The band gap and surface energy relative to the bulk and H2 given here for 7 films that contain tin are results of PBEsol calculations run in VASP 6.6.1.

```
crystal        crystal structure              film  band gap (eV)  surface energy against bulk and H2 (J/m²)
GeSn(0001)                  R-3m  14.1 Å, H-capped            0.0                                       0.43
Ge3Sn(001)                  C2/m  21.5 Å, H-capped            0.0                                       0.59
Si7Sn(010)                  Cmm2  19.0 Å, H-capped            0.3                                       0.39
Ge5Sn(010)                  Imm2   6.2 Å, H-capped            0.5                                       0.33
Ge2Sn(100)                  C2/m   6.3 Å, H-capped            0.8                                       0.43
SiGeSn(11-20)               P3m1   8.3 Å, H-capped            1.0                                       0.25
SnC(110)             zinc blende   3.6 Å, H-capped            2.9                                      -0.24
```

Crystals with a higher surface energy relative to the bulk and H2 tend to have a smaller band gap. Ge2Sn(100) has a higher surface energy relative to the bulk and H2 than Si7Sn(010), 0.43 J/m² against 0.39 J/m². Its band gap is nevertheless larger, 0.8 eV against 0.3 eV.